For 10 point defects in crystals that contain tin, the following table gives the defect formation energy and maximum shift of a host atom as calculated with r2SCAN in the unnamed plane-wave code.

| crystal | crystal structure | defect | defect formation energy (eV) | max. shift of a host atom (Å) |
|---|---|---|---|---|
| RbSn2AsBr2 | P-6m2 | Rb interstitial, cell of 25 atoms | −1.2 | 2.38 |
| GeSn | Pmma | Sn-on-Ge antisite, cell of 32 atoms | −0.2 | 0.14 |
| Si2Ge3Sn | P3m1 | Sn-on-Ge antisite (site 2 of 6), cell of 48 atoms | 0.2 | 0.16 |
| Cu3Sn | P6_3/mmc | Cu vacancy, cell of 23 atoms | 0.4 | 0.10 |
| CdSn4Se5 | I4/m | Cd-on-Se antisite (next to 2 Cd and 4 Sn), cell of 30 atoms | 2.3 | 0.17 |
| Sn3Pb3Se5S | P3m1 | Sn-on-Se antisite (site 2 of 5), cell of 36 atoms | 2.4 | 0.07 |
| SnPb5Te4S2 | Pm | Pb-on-Te antisite (site 3 of 4), cell of 24 atoms | 2.5 | 0.11 |
| Si4Ge3SnC2 | Cm | Si vacancy (site 3 of 4), cell of 29 atoms | 3.1 | 0.36 |
| Si3Sn | R-3m | Si vacancy (next to 4 Si), cell of 31 atoms | 3.5 | 0.31 |
| ZrPtSn2Se4S4 | – | Sn vacancy, sheet, cell of 35 atoms | 3.6 | 1.14 |

In this table, the defect formation energy does not follow the maximum shift of a host atom in any clear way. Splitting the table, we find a mean defect formation energy of 2.8 eV for the 3 crystals that contain sulfur and of 1.2 eV for the rest. The defects are neutral, and their energies refer to atoms exchanged with the pure elements.